Mean nearest-neighbour distance, minimum direct gap and density of crystals that contain beryllium

For 11 crystals that contain beryllium we calculated the mean nearest-neighbour distance, minimum direct gap and density with r2SCAN+D3(BJ), using VASP 6.6.1. The results are collected in the table below. Unlike the other columns, the mean atomic mass needs no calculation, since the formula alone determines it.

| crystal | structure | mean nearest-neighbour distance (Å) | minimum direct gap (eV) | density (g/cm³) | mean atomic mass (u) |
|---|---|---|---|---|---|
| BeSe | NiAs type | 2.441 | 3.02 | 5.0 | 43.99 |
| BeS | wurtzite | 2.098 | 5.66 | 2.4 | 20.54 |
| BeBrCl | Ima2 | 2.080 | 6.46 | 2.8 | 41.46 |
| BeSe | zinc blende | 2.225 | 5.15 | 4.3 | 43.99 |
| BeCd5Se3S3 | P3m1 | 2.469 | 1.26 | 5.0 | 75.35 |
| BeS | zinc blende | 2.099 | 6.24 | 2.4 | 20.54 |
| Be2AsI | P3m1 | 2.254 | 2.51 | 4.2 | 54.96 |
| BeTe | R-3m | 2.450 | 3.14 | 4.8 | 68.31 |
| BeSe | P-3m1 | 2.221 | 4.77 | 4.0 | 43.99 |
| BeSe | wurtzite | 2.223 | 4.65 | 4.3 | 43.99 |
| BeCl2 | CdI2 type | 2.251 | 6.94 | 2.6 | 26.64 |

Of the crystals listed, BeCd5Se3S3 has the largest mean nearest-neighbour distance (2.469 Å) and BeBrCl has the smallest mean nearest-neighbour distance (2.080 Å). The table shows a positive tendency between mean nearest-neighbour distance and mean atomic mass. A larger mean nearest-neighbour distance mostly comes with a higher mean atomic mass.

When BeCl2 and BeSe (P-3m1) are compared, the tendency is reversed: BeCl2 has the larger mean nearest-neighbour distance, 2.251 Å against 2.221 Å, yet its mean atomic mass is lower, 26.64 u against 43.99 u. BeS (zinc blende) and BeBrCl form a further exception. BeS (zinc blende) has 2.099 Å for its mean nearest-neighbour distance and BeBrCl has 2.080 Å, so the mean nearest-neighbour distance of BeS (zinc blende) is larger. Even so, BeS (zinc blende) has a mean atomic mass of 20.54 u, which is lower than the 41.46 u of BeBrCl. Although the mean nearest-neighbour distance of BeSe (NiAs type) (2.441 Å) almost matches that of BeTe (2.450 Å), the mean atomic mass does not: 43.99 u against 68.31 u.